This table contains mean nearest-neighbour distance and formation energy of 10 crystals of space group Pm that contain oxygen, computed at the PBEsol level with VASP.

| crystal | mean nearest-neighbour distance (Å) | formation energy (eV/atom) |
|---|---|---|
| Rb2S3N2O3 | 1.7458 | -0.5390 |
| CuSbS2O8 | 1.5779 | -1.2376 |
| NbBiSb2O10 | 1.9506 | -1.4778 |
| ZnGa2In2CuO8 | 1.9772 | -1.5627 |
| NbIr2WO8 | 1.9633 | -1.5953 |
| TaNbW2O8 | 1.9853 | -2.2977 |
| HfTi2Pb3O9 | 2.0274 | -2.4893 |
| Zr2TiPb3O9 | 2.0493 | -2.5094 |
| HfTiW2O8 | 1.9713 | -2.5905 |
| Lu3YS3O3 | 2.3258 | -2.8041 |

The mean nearest-neighbour distance ranges from 1.5779 Å for CuSbS2O8 to 2.3258 Å for Lu3YS3O3. In general, the formation energy is lower where the mean nearest-neighbour distance is larger. An exception is seen for TaNbW2O8 and HfTiW2O8: TaNbW2O8 has the larger mean nearest-neighbour distance of the two (1.9853 Å against 1.9713 Å), yet its formation energy is higher (-2.2977 eV/atom against -2.5905 eV/atom). Calculations of this kind do not establish that every one of these crystals can be made. Some of them exist only on paper.